# Table of densities for crystals that contain platinum

The table lists the densities of 11 crystals that contain platinum, calculated with PBE in the unnamed plane-wave code. The mean atomic mass is fixed by the formula and does not depend on the calculations.

```
crystal,density (g/cm³),mean atomic mass (u)
PtSb3 (Cu3Au type),9.8,140.09
Al2Pt (P6_3/mmc),7.1,83.01
FePt2 (P-6m2),13.9,148.67
PtS2 (P4_2/mmc),6.4,86.40
Pt2Se3 (P-3m1),9.6,125.41
PtWS4 (P4/mmm),8.2,84.53
Pd2PtS3 (P6/mmm),8.6,84.02
CaPt2 (CdI2 type),13.0,143.41
NiPt (P4/mmm),15.7,126.89
CaPtS3 (R-3c),5.6,66.27
Pd4Pt (I4/mmm),12.5,124.15
```

Extremes of density: maximum 15.7 g/cm³ (NiPt), minimum 5.6 g/cm³ (CaPtS3). A higher mean atomic mass mostly goes with a higher density in these crystals.

An exception is PtS2: its mean atomic mass is higher than that of Pd2PtS3 (86.40 u against 84.02 u), yet its density is lower (6.4 g/cm³ against 8.6 g/cm³). Density is the mean atomic mass divided by the volume per atom. For PtS2 the volume per atom is 22.58 Å³, for Pd2PtS3 it is 16.15 Å³. This difference outweighs the heavier atoms of PtS2, so PtS2 is the less dense crystal. Averaged over the 4 crystals that contain sulfur, the density is 7.2 g/cm³. The average over the others is 11.7 g/cm³. Pt2Se3 and NiPt have almost the same mean atomic mass (125.41 u and 126.89 u) but clearly different density (9.6 g/cm³ and 15.7 g/cm³).